We calculated the mean nearest-neighbour distance and minimum direct gap of 9 crystals of two elements with PBE+D4, using the unnamed plane-wave code. The results are listed below. No calculation is needed for the mean atomic mass, since the formula determines it.

| crystal | structure | mean nearest-neighbour distance (Å) | mean atomic mass (u) | minimum direct gap (eV) |
|---|---|---|---|---|
| SiO2 | P4_2/mnm | 1.7684 | 20 | 5.3 |
| Na2O | P6_3/mmc | 2.4048 | 21 | 1.6 |
| Na2S | P6_3/mmc | 2.8290 | 26 | 1.8 |
| Na2Se | P6_3/mmc | 2.9516 | 42 | 1.1 |
| SrCl2 | fluorite | 3.0174 | 53 | 5.5 |
| Na2Te | P6_3/mmc | 3.1568 | 58 | 1.0 |
| InP | wurtzite | 2.5491 | 73 | 0.7 |
| GaSe | P6_3mc | 2.4531 | 74 | 0.8 |
| Sb2Se3 | Pnma | 2.6872 | 96 | 0.8 |

The minimum direct gap is largest for SrCl2, at 5.5 eV, and smallest for InP, at 0.7 eV. Compared pair by pair, the crystal whose mean atomic mass is higher usually has the smaller minimum direct gap. SrCl2 and Na2O run counter to this tendency. The mean atomic mass of SrCl2 (53 u) exceeds that of Na2O (21 u), whereas the minimum direct gap of SrCl2 (5.5 eV) is larger than that of Na2O (1.6 eV). The mean minimum direct gap is 0.9 eV among the 3 crystals that contain selenium and 2.6 eV among the rest.